The following electronic permittivity and mean nearest-neighbour distance of 8 crystals of space group Imm2 come from calculations I ran in the unnamed code with PBE.

```json
[
  {"crystal": "CsInBrF2", "electronic relative permittivity": 3.10, "mean nearest-neighbour distance (Å)": 2.498},
  {"crystal": "YScInN3", "electronic relative permittivity": 9.57, "mean nearest-neighbour distance (Å)": 2.308},
  {"crystal": "CsAlBrF2", "electronic relative permittivity": 2.50, "mean nearest-neighbour distance (Å)": 2.226},
  {"crystal": "Zr3Si3N8", "electronic relative permittivity": 7.85, "mean nearest-neighbour distance (Å)": 1.809},
  {"crystal": "Al3As2P", "electronic relative permittivity": 9.01, "mean nearest-neighbour distance (Å)": 2.419},
  {"crystal": "AlGa2P3", "electronic relative permittivity": 9.69, "mean nearest-neighbour distance (Å)": 2.382},
  {"crystal": "CsGaBrF2", "electronic relative permittivity": 2.60, "mean nearest-neighbour distance (Å)": 2.322},
  {"crystal": "Hf3Si3N8", "electronic relative permittivity": 7.33, "mean nearest-neighbour distance (Å)": 1.810}
]
```

Sorting by mean nearest-neighbour distance does not bring the electronic permittivity into any clear order.